# Computed maximum atomic spin moment and maximum gap near the Fermi level for point defects in crystals that contain niobium

Here are the maximum atomic spin moment and maximum gap near the Fermi level of 13 point defects in crystals that contain niobium. None of these values is taken from experiment: each comes from my own HSE06@PBE calculation in GPAW. Before these calculations, I relaxed the crystal structures with r2SCAN.

```
crystal    crystal structure                                      defect  max. spin moment of an atom (μB)  max. gap near the Fermi level (eV)
Ta3NbN4O4                 Cm                                     12.5% C                             0.167                               1.770
TaNbAl2O8                 Cm                                     6.25% P                             0.254                               1.901
NbSbO4                Pna2_1                                    12.5% Sn                             0.256                               1.796
Y2TaNbO8                  C2                                     6.25% P                             0.264                               1.778
LiNbO3                   R3c                   N-doped, cell of 40 atoms                             0.271                               1.999
NbS2I2                     –                             8.33% Te, sheet                             0.284                               1.299
KLiNb2O6                  C2                  Zr-doped, cell of 30 atoms                             0.292                               2.902
Rb3NbO8                I-42m           Rb interstitial, cell of 25 atoms                             0.330                               3.236
La2TaNbO8                 P2  La vacancy (site 2 of 2), cell of 23 atoms                             0.342                               2.754
LaNbO4                I4_1/a           Nb interstitial, cell of 25 atoms                             0.370                               3.309
Nb2O5                   Pbam            F interstitial, cell of 29 atoms                             0.479                               2.894
NbInO4                  P2/c                In vacancy, cell of 23 atoms                             0.681                               2.920
KNbO3                    R3m                  Ru-doped, cell of 35 atoms                             1.755                               2.440
```

Crystals with a larger maximum atomic spin moment mostly have a larger maximum gap near the Fermi level as well. I note an exception in Ru-doped KNbO3 and the Rb interstitial in Rb3NbO8: Ru-doped KNbO3 has the larger maximum atomic spin moment (1.755 μB, against 0.330 μB for the Rb interstitial in Rb3NbO8), while its maximum gap near the Fermi level of 2.440 eV is smaller than the 3.236 eV of the Rb interstitial in Rb3NbO8. I find the largest maximum gap near the Fermi level for the Nb interstitial in LaNbO4 (3.309 eV) and the smallest for NbS2I2 with 8.33% Te (1.299 eV).